## Distance to the site's neighbours, density of states near the Fermi level and change in volume per atom for silver-doped crystals

Using r2SCAN as implemented in VASP 6.6.1, the distance to the site's neighbours, density of states near the Fermi level and change in volume per atom were calculated for 15 silver-doped crystals. The results are shown below.

| crystal | crystal structure | defect | mean distance to neighbours (Å) | DOS within 0.4 eV of the Fermi level (states/eV per atom) | change in volume (%) |
|---|---|---|---|---|---|
| RuO2 | P4_2/mnm | Ag-doped, cell of 24 atoms | 2.167 | 0.5 | 2.38 |
| RuSi | CsCl type | Ag-doped, cell of 32 atoms | 2.603 | 0.3 | 1.65 |
| Fe | fcc | Ag-doped, cell of 27 atoms | 2.619 | 0.9 | 1.62 |
| TlCu2Te2 | I4/mmm | Ag-doped, cell of 25 atoms | 2.831 | 0.4 | 1.54 |
| CuPd | CsCl type | Ag-doped, cell of 32 atoms | 2.673 | 0.7 | 1.46 |
| Hg2Pt | P4/mmm | Ag-doped, cell of 24 atoms | 2.859 | 0.3 | 0.79 |
| YIr2 | cubic Laves | Ag-doped, cell of 24 atoms | 2.721 | 0.6 | 0.76 |
| Y3Pd4 | R-3 | Ag-doped, cell of 28 atoms | 3.010 | 0.5 | 0.63 |
| Ta2W2Mo | R3m | Ag-doped, cell of 35 atoms | 2.801 | 0.6 | 0.41 |
| SrAuSi3 | I4mm | Ag-doped, cell of 25 atoms | 2.559 | 0.3 | 0.34 |
| PtIr | R-3m | Ag-doped, cell of 32 atoms | 2.776 | 1.2 | 0.26 |
| La4Pb3 | I-43d | Ag-doped, cell of 28 atoms | 3.430 | 0.6 | -0.93 |
| ZnPd6Pb | P4/mmm | Ag-doped, cell of 32 atoms | 2.821 | 0.8 | -1.21 |
| Li5Tl2 | R-3m | Ag-doped, cell of 28 atoms | 3.039 | 0.3 | -1.55 |
| Mg2Sc | P6_3/mmc | Ag-doped, cell of 24 atoms | 3.170 | 1.0 | -1.73 |

Crystals with a larger change in volume per atom mostly have a smaller distance to the site's neighbours. A case that runs against it is Ag-doped TlCu2Te2, whose change in volume per atom of 1.54 % exceeds the 0.34 % of Ag-doped SrAuSi3, while its distance to the site's neighbours of 2.831 Å is larger than the value for Ag-doped SrAuSi3, 2.559 Å. Looking down the change in volume per atom column, the largest value belongs to Ag-doped RuO2 (2.38 %) and the smallest to Ag-doped Mg2Sc (-1.73 %).